Calculations with Quantum ESPRESSO at the LDA level have now been completed for 10 crystals of three elements, and the table gives their densities of states near the Fermi level. All structures come from an earlier relaxation with r2SCAN. The column of mean atomic masses follows from each formula and needs no calculation.

| crystal | structure | DOS within 0.2 eV of the Fermi level (states/eV per atom) | mean atomic mass (u) |
|---|---|---|---|
| SiPbP2 | I-42d | 0.027 | 74.3 |
| Cs4Ge3S3 | Fmm2 | 0.276 | 84.6 |
| LaCu2Ge2 | I4/mmm | 0.289 | 82.3 |
| NbAl5Pt2 | I4/mmm | 0.415 | 77.2 |
| Ti2RuMo2 | I4/mmm | 0.497 | 77.7 |
| BaNa6As | R-3m | 0.541 | 43.8 |
| LaRh3B2 | P6/mmm | 0.548 | 78.2 |
| Ti4Si3Ge | Fmmm | 0.609 | 43.5 |
| AlW2C | P6_3/mmc | 0.644 | 101.7 |
| Nb3MoO6 | R3 | 0.668 | 47.1 |

In this table, mean atomic mass and density of states near the Fermi level show no clear relation to each other. Among these crystals, Nb3MoO6 has the highest density of states near the Fermi level (0.668 states/eV per atom) and SiPbP2 the lowest (0.027 states/eV per atom).